## Table of Young's modulus, longitudinal speed of sound and c-axis lattice thermal conductivity at 300 K for a set of crystals of space group R-3m

The table below lists the Young's modulus, longitudinal speed of sound and c-axis lattice thermal conductivity at 300 K of 13 crystals of space group R-3m, all calculated with PET-OMat-S in UPET.

| crystal | Young's modulus (GPa) | longitudinal speed of sound (km/s) | c-axis lattice thermal conductivity at 300 K (W/(m K)) |
|---|---|---|---|
| Ba2PI | 33 | 3.070 | 1 |
| Ba2PBr | 37 | 3.268 | 1 |
| Ca2PCl | 50 | 5.072 | 1 |
| Ca2PBr | 51 | 4.607 | 1 |
| NaInS2 | 68 | 4.622 | 1 |
| LiScS2 | 85 | 6.125 | 2 |
| Mg2ZnCdO4 | 184 | 6.561 | 4 |
| Mg3Zn2O5 | 207 | 7.393 | 5 |
| Y2ScInN4 | 242 | 6.943 | 5 |
| Al2CO | 293 | 10.093 | 11 |
| InAlN2 | 294 | 7.256 | 8 |
| ScAlN2 | 347 | 9.860 | 15 |
| GaAlN2 | 375 | 8.587 | 13 |

Of all the crystals, 4 contain aluminium. Their mean c-axis lattice thermal conductivity at 300 K is 12 W/(m K), against 2 W/(m K) for the remaining ones. As a rule, though not without exceptions, a crystal with a higher Young's modulus in this table also has a higher c-axis lattice thermal conductivity at 300 K. An exception to this trend shows up with InAlN2 and Al2CO. Although InAlN2 has the higher Young's modulus of the two (294 GPa against 293 GPa), its c-axis lattice thermal conductivity at 300 K is lower, at 8 W/(m K) against 11 W/(m K).